Values of effective electron mass and band gap for 7 crystals of space group P4_2/mnm are given below. They were calculated with GPAW at the r2SCAN level. The atomic mass column is taken from the formula. It was not calculated.

```
crystal  electron mass (mₑ)  mean atomic mass (u)  band gap (eV)
HfNb2O6                0.75                  51.1            0.4
In3Ru                  0.68                 111.4            0.4
Ga3Ru                  0.67                  77.6            0.6
Ga3Fe                  0.94                  66.3            0.6
Ga3Os                  0.58                  99.8            0.9
KNiPS4                 1.05                  36.7            1.2
PbCl2                  0.63                  92.7            3.4
```

The effective electron mass does not follow the band gap in any clear way in these data.